**Calculated minimum direct gap and effective electron mass of crystals that contain tantalum**

I ran AM05 calculations in SIESTA 5.4.2 for 9 crystals that contain tantalum. The table gives the resulting minimum direct gap and effective electron mass for each of them. I took crystal structures that had already been relaxed with r2SCAN.

```
crystal                minimum direct gap (eV)  electron mass (mₑ)
LaLuTaNbO8 (P2)                           3.66                2.51
LuTaO4 (P2/c)                             4.33                1.92
Ba3SrTa2O9 (P6_3/mmc)                     3.81                1.30
TaSbO5 (I4mm)                             2.06                0.94
Ba3CaTa2O9 (P6_3/mmc)                     3.56                0.86
LiLaTa2O7 (I-4m2)                         2.40                0.50
SrTa2Bi2O9 (I4/mmm)                       2.56                0.44
Sr2TaInO6 (P4/mmm)                        2.28                0.43
Ta2S5 (C2/c)                              0.49                0.23
```

On the whole, minimum direct gap rises with effective electron mass in this table, though not in every case. There are exceptions, such as TaSbO5 and SrTa2Bi2O9: TaSbO5 has the larger effective electron mass (0.94 mₑ against 0.44 mₑ), yet its minimum direct gap is smaller (2.06 eV against 2.56 eV). The largest minimum direct gap in the table belongs to LuTaO4 (4.33 eV), the smallest to Ta2S5 (0.49 eV).